Calculated formation energy, elastic constant C12 and elastic constant C33 of crystals that contain tungsten

The table lists the formation energy, elastic constant C12 and elastic constant C33 of 10 crystals that contain tungsten, all calculated with r2SCAN in the unnamed plane-wave code.

| crystal | structure | formation energy (eV/atom) | C12 (GPa) | C33 (GPa) |
|---|---|---|---|---|
| HfWSi | P3m1 | 0.0654 | 119.2 | 259.43 |
| NbWSi3Ge | P4mm | -0.2944 | 135.6 | 445.62 |
| Al5AgWMo | P4/mmm | -0.1002 | 150.3 | 297.60 |
| Nb3W | P4/mmm | -0.0177 | 165.6 | 295.35 |
| Al5W | P6_322 | -0.1856 | 71.5 | 316.01 |
| CaWO4 | I4_1/a | -2.8763 | 66.4 | 135.15 |
| MgWN2 | P6_3/mmc | -1.0751 | 172.4 | 566.36 |
| W2N | P-31m | -0.0478 | 210.5 | 450.30 |
| TiAl10W | P312 | -0.1951 | 83.9 | 247.40 |
| TiWSiC3 | P3m1 | 0.0249 | 141.2 | 406.65 |

At 566.36 GPa, the elastic constant C33 of MgWN2 is the highest in the set. That of CaWO4, 135.15 GPa, is the lowest. Where the elastic constant C12 is higher, the elastic constant C33 is usually higher too. An exception is Nb3W against NbWSi3Ge: Nb3W has the higher elastic constant C12 of the two (165.6 GPa against 135.6 GPa), yet its elastic constant C33 of 295.35 GPa is lower than that of NbWSi3Ge (445.62 GPa). Another exception is HfWSi compared with Al5W. Although the elastic constant C12 of HfWSi is higher (119.2 GPa versus 71.5 GPa), its elastic constant C33 (259.43 GPa) is lower than that of Al5W (316.01 GPa).